For 8 crystals that contain indium, the mean nearest-neighbour distances given below were calculated with r2SCAN using VASP 6.6.1. Unlike the other columns, the mean atomic mass comes directly from the formula, not from the calculations.

```
crystal,structure,mean atomic mass (u),mean nearest-neighbour distance (Å)
InAg3Au2Sn2,Pm,134,2.83
Ga2In2Sb3As,Pmm2,101,2.66
GaIn5SbAs5,Cm,95,2.60
In3Ni2,P-3m1,92,2.63
InNi2Cu,P-6m2,74,2.48
BaLaInO4,I4mm,65,2.22
YSc2In2N5,I4mm,48,2.28
MgIn2O4,I4/mmm,45,1.96
```

Crystals with a higher mean atomic mass mostly have a larger mean nearest-neighbour distance as well. GaIn5SbAs5 and In3Ni2 go against this tendency: GaIn5SbAs5 has the higher mean atomic mass (95 u against 92 u), yet its mean nearest-neighbour distance, 2.60 Å, is smaller than that of In3Ni2, 2.63 Å. The mean nearest-neighbour distance ranges from 1.96 Å for MgIn2O4 to 2.83 Å for InAg3Au2Sn2. Some of the crystals here exist only on paper. Calculations of this type do not decide whether they can be made.